The table below lists the mean nearest-neighbour distance, band gap and lattice parameter c of 12 crystals of space group I4/mcm that contain oxygen, all calculated with LDA in SIESTA.

```
crystal  mean nearest-neighbour distance (Å)  band gap (eV)   c (Å)
SrBiNO2                                 2.24          0.000  8.5501
BaZrO3                                  2.23          3.155  8.3253
SrHfO3                                  2.15          4.079  8.1927
SrSbNO2                                 2.14          0.000  8.0670
MgZrO3                                  2.09          1.999  7.9555
ScInO3                                  2.09          1.430  7.7593
MgHfO3                                  2.08          2.071  7.8994
MgSnO3                                  2.08          1.446  7.8758
SrTiO3                                  2.07          1.897  7.7420
MgTiO3                                  1.97          2.107  7.4765
ScGaO3                                  1.95          2.467  7.3156
ScAlO3                                  1.89          2.659  7.1274
```

The mean nearest-neighbour distance and the lattice parameter c broadly rise together: the crystals with a larger mean nearest-neighbour distance are, for the most part, those with a larger lattice parameter c. Compare ScInO3 with MgHfO3: ScInO3 has the larger mean nearest-neighbour distance, 2.09 Å as against 2.08 Å, and yet its lattice parameter c (7.7593 Å) is smaller than that of MgHfO3 (7.8994 Å). Where only one element changes, moving down its group, the mean nearest-neighbour distance follows no single direction: MgTiO3 1.97 Å, MgZrO3 2.09 Å, MgHfO3 2.08 Å. Looking down the mean nearest-neighbour distance column, the values run from 1.89 Å for ScAlO3 up to 2.24 Å for SrBiNO2. One should expect band gaps from LDA to be somewhat smaller than those found by measurement.